Calculated ionisation energy, minimum direct gap and electron affinity for films that contain tantalum

We consider 10 films that contain tantalum. Their ionisation energy, minimum direct gap and electron affinity were computed in SIESTA at the LDA level and are listed below. A prior relaxation with PBEsol provided the crystal structures.

| crystal | crystal structure | film | ionisation energy (eV) | minimum direct gap (eV) | electron affinity (eV) |
|---|---|---|---|---|---|
| YTaO4(010) | P2/c | 10.8 Å | 7.802 | 4.113 | 3.80 |
| TaAlO4(100) | C2/m | 11.6 Å | 7.843 | 3.805 | 4.10 |
| LiTaO3(100) | Cmcm | 13.2 Å | 7.976 | 3.538 | 4.44 |
| Li4TaAlO6(010) | Amm2 | 15.5 Å | 5.422 | 3.336 | 2.36 |
| TaInO4(001) | P2/c | 10.3 Å | 6.867 | 2.592 | 4.27 |
| MgTa2O6(001) | P4_2/mnm | 18.4 Å | 7.579 | 2.592 | 5.00 |
| TaNO(110) | C2/m | 7.4 Å | 6.646 | 2.373 | 4.33 |
| Ta2O5(010) | Pmmn | 13.0 Å | 5.786 | 1.822 | 5.04 |
| TaNbAg2O6(11-20) | R-3 | 10.9 Å | 5.948 | 1.754 | 4.24 |
| Ta3N5(001) | Cmcm | 15.4 Å | 4.821 | 1.230 | 3.76 |

- Among these crystals, the minimum direct gap of YTaO4(010) is largest, namely 4.113 eV. That of Ta3N5(001) is smallest, namely 1.230 eV.
- The ionisation energy and the minimum direct gap tend to rise together. Where the ionisation energy is higher, the minimum direct gap is mostly larger too.
- Not every pair follows this. TaNO(110) has an ionisation energy of 6.646 eV, and Li4TaAlO6(010) one of 5.422 eV. The minimum direct gap of TaNO(110) is smaller, however, at 2.373 eV compared with 3.336 eV.